# Maximum atomic spin moment and maximum gap near the Fermi level of point defects in crystals that contain tellurium: calculated values

Below, 9 point defects in crystals that contain tellurium are listed together with their maximum atomic spin moment and maximum gap near the Fermi level, which were obtained from PBEsol calculations in VASP 6.6.1.

| crystal | crystal structure | defect | max. spin moment of an atom (μB) | max. gap near the Fermi level (eV) |
|---|---|---|---|---|
| BiSbTe3 | – | 14.3% Si, sheet | 0.127 | 0.3 |
| Ga2TeS2 | I4_1md | Zn-doped, cell of 30 atoms | 0.203 | 1.9 |
| ScTeCl | – | 14.3% Si, sheet | 0.210 | 0.6 |
| CaTe2 | Pa-3 | P-doped, cell of 24 atoms | 0.216 | 1.3 |
| MgTe | wurtzite | Sb-doped, cell of 36 atoms | 0.219 | 2.0 |
| K4SnTe4 | P-43m | 25% As | 0.330 | 0.5 |
| GeBi2Te4 | – | Ti-doped, sheet, cell of 28 atoms | 0.703 | 0.3 |
| In2CuAgTe4 | I-4 | Ti-doped, cell of 32 atoms | 0.729 | 0.3 |
| Na6MnTe4 | P6_3mc | 12.5% Sb | 4.074 | 0.8 |

Across these crystals, the maximum gap near the Fermi level gives no clear indication of the maximum atomic spin moment.